### Young's modulus, entropy at 298 K, Debye temperature and heat capacity at 300 K calculated for crystals of two elements

For 14 crystals of two elements we calculated the Young's modulus, entropy at 298 K, Debye temperature and heat capacity at 300 K with PET-OMAD-S, using UPET 0.3.1. The results are collected in the table below.

| crystal | structure | Young's modulus (GPa) | entropy at 298 K (J/(K·mol of atoms)) | elastic Debye temperature (K) | isobaric heat capacity at 300 K (J/(K·mol of atoms)) |
|---|---|---|---|---|---|
| GaP | zinc blende | 113.57 | 27 | 400.79 | 22 |
| NiCu2 | fluorite | 15.23 | 36 | 116.86 | 23 |
| Hg2Ir | P4/mmm | 133.38 | 46 | 216.68 | 25 |
| AgPt3 | Cu3Au type | 177.07 | 39 | 250.75 | 25 |
| CdAu | Pmma | 67.06 | 49 | 166.93 | 26 |
| HfZn3 | Cu3Au type | 124.79 | 39 | 299.22 | 24 |
| LaTl3 | Cu3Au type | 50.19 | 56 | 143.00 | 26 |
| V2Sn | I4/mmm | 177.66 | 30 | 391.97 | 24 |
| TeSe | C2 | 56.94 | 44 | 214.55 | 25 |
| VC | rock salt | 440.54 | 17 | 872.91 | 18 |
| PdO | P4_2/mmc | 95.41 | 21 | 296.23 | 19 |
| TlI | rock salt | 16.30 | 65 | 92.26 | 27 |
| BeAu | CsCl type | 129.73 | 35 | 269.95 | 24 |
| Si3Sn | Fmm2 | 77.41 | 27 | 336.43 | 21 |

- Values of the Young's modulus range from 15.23 GPa for NiCu2 to 440.54 GPa for VC.
- Crystals with a higher Young's modulus generally have a higher Debye temperature as well.
- The comparison of Hg2Ir with Si3Sn runs counter to this trend. Although Hg2Ir has the higher Young's modulus of the two (133.38 GPa against 77.41 GPa), its Debye temperature is lower (216.68 K against 336.43 K).